### Table of effective hole mass and band gap for crystals of space group R-3 that contain oxygen

The table lists effective hole mass and band gap for 9 crystals of space group R-3 that contain oxygen. All values were calculated at the PBE level with FLEUR. The crystal structures were relaxed beforehand with PBEsol.

| crystal | hole mass (mₑ) | band gap (eV) |
|---|---|---|
| LiBiO3 | 3.227 | 1.29 |
| SiSn3O8 | 2.328 | 1.33 |
| Li2NbBiO6 | 2.002 | 1.49 |
| Li2VSbO6 | 1.892 | 1.73 |
| Li2SbPO6 | 2.165 | 2.37 |
| ScAlBi2O6 | 1.344 | 2.70 |
| MgSnO3 | 1.850 | 2.83 |
| MgGeO3 | 2.076 | 4.00 |
| La4Hf3O12 | 1.114 | 4.31 |

In this table, the band gap tends to drop as the effective hole mass rises. Li2SbPO6 breaks the pattern when set beside Li2NbBiO6. Its effective hole mass is larger (2.165 mₑ against 2.002 mₑ). Its band gap, however, is larger (2.37 eV against 1.49 eV). The 4 crystals that contain lithium have a mean band gap of 1.72 eV. The others average 3.03 eV.